## Calculated volume per atom, shear modulus, longitudinal speed of sound and density of crystals of space group Pm

For 13 crystals of space group Pm, the volume per atom, shear modulus, longitudinal speed of sound and density were calculated with PET-OMat-S. The program used was UPET. The table below shows the results.

```
crystal        volume per atom (Å³)  shear modulus (GPa)  longitudinal speed of sound (km/s)  density (g/cm³)
Pd3Pt3Si2Ge                  15.003                   51                                 4.4           12.708
Co3IrSi4                     12.412                   94                                 6.3            8.050
Ni3PdSiGe3                   14.035                   51                                 5.1            7.816
Co4Si3Ge                     12.121                   85                                 6.5            6.724
ZrNi2PdSi4                   14.376                   51                                 5.8            6.171
AlIn3N4                      14.566                   66                                 6.0            6.091
ZrWO5                        14.388                   57                                 5.5            5.854
Ti2V2Si3Sn                   15.493                   62                                 6.4            5.367
AlGaSbN                      18.656                   31                                 4.8            5.173
AlGa2In3Te4S4                27.804                    6                                 3.0            4.904
AlGaInTe2S2                  28.227                    9                                 2.8            4.461
YScAlGaN4                    13.553                   45                                 6.7            4.389
Li6VPO8                      10.419                   40                                 6.9            2.506
```

The density and the shear modulus tend to rise together: a higher density usually goes with a higher shear modulus. Compare Pd3Pt3Si2Ge and AlIn3N4. Pd3Pt3Si2Ge has the higher density, 12.708 g/cm³ against 6.091 g/cm³. Its shear modulus, however, is lower: 51 GPa against 66 GPa. Pd3Pt3Si2Ge has the highest density, 12.708 g/cm³. Li6VPO8 has the lowest, 2.506 g/cm³. For AlGaInTe2S2 and YScAlGaN4, the density is 4.461 g/cm³ and 4.389 g/cm³, respectively, which is nearly the same. The shear modulus is 9 GPa and 45 GPa, which is clearly different. The 3 crystals that contain germanium have a mean density of 9.083 g/cm³. The mean for the other crystals is 5.297 g/cm³.